Computed volume per atom and lattice parameter c for crystals with the wurtzite structure

Using UPET at the PET-OMat-S+D3(BJ) level, we calculated the volume per atom and lattice parameter c of 14 crystals with the wurtzite structure. The table summarizes the results.

```
crystal,volume per atom (Å³),c (Å)
MgO,11.9,5.04
MgSe,25.9,6.75
InAs,28.6,7.09
MgTe,33.0,7.38
AlAs,22.8,6.56
HgTe,35.2,7.59
BAs,13.6,5.56
GaSb,28.8,7.11
GaN,11.5,5.21
InSb,35.1,7.59
AlP,20.3,6.31
AlSb,29.2,7.13
GaP,20.2,6.33
ZnO,12.1,5.27
```

Crystals with a larger volume per atom tend to have a larger lattice parameter c as well. The trend does not hold for MgO and GaN. Although the volume per atom of MgO is larger (11.9 Å³ versus 11.5 Å³), its lattice parameter c, 5.04 Å, is smaller than that of GaN, 5.21 Å. Along the series AlP 6.31 Å, AlAs 6.56 Å, AlSb 7.13 Å, where one element moves down its group, the lattice parameter c rises at each step. The mean lattice parameter c is 7.28 Å among the 3 crystals that contain antimony and 6.28 Å among the others.